This table gives formation energy, maximum zone-centre phonon frequency without LO shift and mean nearest-neighbour distance for 12 crystals of four elements. The values are not measured. They were calculated with SevenNet-0, using SevenNet 0.13.0.

```
crystal      structure  formation energy (eV/atom)  max. phonon at Γ, no LO shift (cm⁻¹)  mean nearest-neighbour distance (Å)
GaInTeS           Fmmm                     −0.2668                                   297                                2.801
Hg8Te3Se2S3       P4mm                      0.0924                                   263                                2.773
MgHfZnSe4         C2/m                     −1.0044                                   326                                2.531
Sb2POF          P4/nmm                     −0.9402                                   421                                2.467
PtRuSiGe        Pmn2_1                     −0.5715                                   323                                2.445
Mg2SiSnP4          I-4                     −0.3790                                   406                                2.380
Sc3InBN5           R3m                     −0.7683                                   695                                2.150
La2AlRuO6          R-3                     −2.6999                                   667                                2.037
KLiTa2O6          Amm2                     −2.6742                                   841                                2.027
LiMg5O3F5          R3m                     −3.0112                                   630                                2.005
MgGa2N2F2        F-43m                     −1.1726                                   590                                1.975
AlInCu2O4        P-3m1                     −1.5416                                   741                                1.919
```

The maximum zone-centre phonon frequency without LO shift and the formation energy tend to move in opposite directions: a higher maximum zone-centre phonon frequency without LO shift usually goes with a lower formation energy. Sc3InBN5 and MgGa2N2F2 do not follow this tendency. Sc3InBN5 has the higher maximum zone-centre phonon frequency without LO shift (695 cm⁻¹ against 590 cm⁻¹), but its formation energy is higher (−0.7683 eV/atom against −1.1726 eV/atom). Likewise, AlInCu2O4 does not follow the tendency when set against LiMg5O3F5. With 741 cm⁻¹, AlInCu2O4 has the higher maximum zone-centre phonon frequency without LO shift, while LiMg5O3F5 has 630 cm⁻¹. The formation energy of AlInCu2O4, however, is higher: −1.5416 eV/atom, where LiMg5O3F5 has −3.0112 eV/atom. The formation energy is highest for Hg8Te3Se2S3, at 0.0924 eV/atom, and lowest for LiMg5O3F5, at −3.0112 eV/atom. If we take the 5 crystals that contain oxygen, their average formation energy is −2.1734 eV/atom. The remaining crystals average −0.5815 eV/atom.